The table below lists the volume per atom, minimum optical phonon frequency and density of 9 crystals of four elements. I calculated all values with WC in SIESTA 5.4.2.

```
crystal             volume per atom (Å³)  min. optical phonon at Γ (cm⁻¹)  density (g/cm³)
LiHgSnSb2 (P-4m2)                   29.9                            31.76              6.3
ZnHgTeSe (P3m1)                     29.0                            23.58              6.8
ZnCdTeSe (P3m1)                     28.6                            32.78              5.6
In2AgAsSe2 (I-4m2)                  28.3                            27.93              5.6
ZnAlSbSe (R3m)                      26.6                            45.18              4.6
MgHg2TeSe2 (Immm)                   23.8                            35.31              8.3
Zn4TeSe2S (Pmm2)                    23.4                            44.67              5.1
Cu2ZnSnS4 (I-4)                     19.8                            76.54              4.6
BaSrHf2O6 (Fm-3m)                   14.1                          -119.92              8.0
```

If I separate the 5 crystals that contain zinc from the others, their mean density comes to 5.3 g/cm³, compared with 7.0 g/cm³. Crystals with a higher density mostly turn out to have a lower minimum optical phonon frequency. The rule does not hold for MgHg2TeSe2 compared with In2AgAsSe2. Its density is higher (8.3 g/cm³ versus 5.6 g/cm³), but its minimum optical phonon frequency is higher (35.31 cm⁻¹ versus 27.93 cm⁻¹).

Where the table shows a negative phonon frequency, the value is in fact imaginary, which signals that the structure cannot remain stable in this form.